## Point defects in crystals that contain niobium, computed distance to the site's neighbours and change in volume per atom

For 13 point defects in crystals that contain niobium, distance to the site's neighbours and change in volume per atom were calculated with PBEsol, using VASP. The results are tabulated below.

| crystal | crystal structure | defect | mean distance to neighbours (Å) | change in volume (%) |
|---|---|---|---|---|
| NbVO5 | Pnma | Sn-doped, cell of 28 atoms | 1.91 | 3.04 |
| Ta2NbN3 | P3 | 8.33% Sb | 2.31 | 2.19 |
| Nb2AsC | P6_3/mmc | Bi-doped, cell of 32 atoms | 2.80 | 1.91 |
| Nb3Ga | Pm-3n | 25% Cd | 2.95 | 1.87 |
| Nb2AsP | Pc | Zr-doped, cell of 32 atoms | 2.61 | 1.04 |
| TiNbSi4 | Amm2 | Ta-doped, cell of 30 atoms | 2.67 | 0.71 |
| Ti5NbN6 | P-3m1 | Hf-doped, cell of 48 atoms | 2.18 | 0.41 |
| TaNb2N3 | R32 | B-doped, −1% biaxial strain in the (0001) plane, cell of 24 atoms | 2.22 | 0.12 |
| ScNbSi2 | Pmn2_1 | 12.5% Ti, −2.4% biaxial strain in the (010) plane | 2.64 | 0.06 |
| ScNbSi2O8 | I-4m2 | Ta-doped, cell of 48 atoms | 2.11 | 0.01 |
| ZrNbO4 | P-4m2 | Si-doped, −2.4% biaxial strain in the (001) plane, cell of 24 atoms | 2.14 | −0.75 |
| HfNbCN | P3m1 | 25% W | 2.18 | −1.09 |
| NbPdSi | Pnma | 25% Ni | 2.35 | −2.58 |

No clear link between distance to the site's neighbours and change in volume per atom appears in these data. Ta2NbN3 with 8.33% Sb (2.31 Å) and NbPdSi with 25% Ni (2.35 Å) are close in distance to the site's neighbours, yet their change in volume per atom is 2.19 % and −2.58 %. At the top of the change in volume per atom range is Sn-doped NbVO5 with 3.04 %. At the bottom is NbPdSi with 25% Ni with −2.58 %.